For 9 crystals that contain selenium, the table reports the Young's modulus and Poisson's ratio as calculated with HSE06 in VASP. Unlike the other columns, the mean atomic mass follows directly from the formula, not from the calculations.

| crystal | Young's modulus (GPa) | Poisson's ratio | mean atomic mass (u) |
|---|---|---|---|
| Ag2Se (Pn-3m) | 3.44 | 0.484 | 98.24 |
| Al2CuAuSe4 (I-4) | 65.48 | 0.336 | 78.80 |
| Ga2CuAgSe4 (I-4) | 65.02 | 0.320 | 78.34 |
| AlCuSe2 (I-42d) | 79.18 | 0.314 | 62.12 |
| Ga2SiSe (I-42d) | 94.33 | 0.245 | 61.63 |
| Ga4Si2SeS (I-4) | 97.89 | 0.256 | 55.76 |
| GaBiSeO6 (P312) | 190.60 | 0.300 | 50.41 |
| Mg4Se3S (P-43m) | 49.04 | 0.331 | 45.77 |
| Mg2SeS (P-4m2) | 51.46 | 0.335 | 39.91 |

Of all entries, Ag2Se has the highest Poisson's ratio (0.484) and Ga2SiSe the lowest Poisson's ratio (0.245). Crystals with a higher Poisson's ratio tend to have a lower Young's modulus, though not in every case. Against the trend, the Young's modulus of Al2CuAuSe4 is higher than that of Mg4Se3S, 65.48 GPa against 49.04 GPa, although its Poisson's ratio is higher, 0.336 against 0.331. Another exception appears with Ga2SiSe and GaBiSeO6. Although GaBiSeO6 has the higher Poisson's ratio, 0.300 compared with 0.245 for Ga2SiSe, its Young's modulus of 190.60 GPa is higher than that of Ga2SiSe, which is 94.33 GPa. Among the crystals that contain gallium, 4 in number, the Poisson's ratio averages 0.280. Among the rest it averages 0.360.